**Point defects in crystals that contain carbon compared by change in volume per atom and distance to the site's neighbours**

The table lists the change in volume per atom and distance to the site's neighbours of 9 point defects in crystals that contain carbon, calculated with PET-OMat-S in UPET.

| crystal | crystal structure | defect | change in volume (%) | mean distance to neighbours (Å) |
|---|---|---|---|---|
| GeSiC2 | P-4m2 | As-doped, cell of 32 atoms | 4.66 | 2.226 |
| Ti4AlSbC2 | P-6m2 | Sn-doped, cell of 32 atoms | 0.79 | 3.057 |
| Al2CO | Ima2 | Se-doped, cell of 32 atoms | 5.85 | 2.354 |
| Nb2InC | P6_3/mmc | N-doped, cell of 32 atoms | -0.19 | 2.196 |
| SnC | Pnnm | 25% As | -3.60 | 2.160 |
| Hf4CN3 | R-3m | 16.7% B | 2.41 | 2.356 |
| HfTa2C3 | Immm | Si-doped, −1.5% biaxial strain in the (001) plane, cell of 30 atoms | 1.75 | 2.389 |
| Hf2CN | Pm | 8.33% V | -1.74 | 2.279 |
| CN | Pnnm | As-doped, cell of 32 atoms | 7.06 | 1.771 |

Across the table, the distance to the site's neighbours and the change in volume per atom vary without any evident connection. Of all entries, Sn-doped Ti4AlSbC2 has the largest distance to the site's neighbours, at 3.057 Å, and As-doped CN the smallest distance to the site's neighbours, at 1.771 Å. Although the distance to the site's neighbours of As-doped GeSiC2 (2.226 Å) almost equals that of N-doped Nb2InC (2.196 Å), their changes in volume per atom differ clearly: 4.66 % against -0.19 %.